Computed lattice parameter a and lattice parameter b for crystals of space group Pnnm

Below: lattice parameter a and lattice parameter b for 7 crystals of space group Pnnm, as calculated with revPBE in SIESTA.

```
crystal   a (Å)  b (Å)
NiSb2    5.3025   6.44
NiAs2    4.8866   5.90
CuS2     4.7672   5.91
NiP2     4.4246   5.53
NiPb2    6.3423   6.61
RuS2     4.6227   5.71
IrS2     4.9353   5.70
```

The lattice parameter a was largest for NiPb2 (6.3423 Å) and smallest for NiP2 (4.4246 Å). The table showed a tendency for the lattice parameter b to be larger in crystals whose lattice parameter a was larger. IrS2 and CuS2 were one exception. Although IrS2 had the larger lattice parameter a (4.9353 Å, against 4.7672 Å for CuS2), its lattice parameter b of 5.70 Å was smaller than the 5.91 Å of CuS2.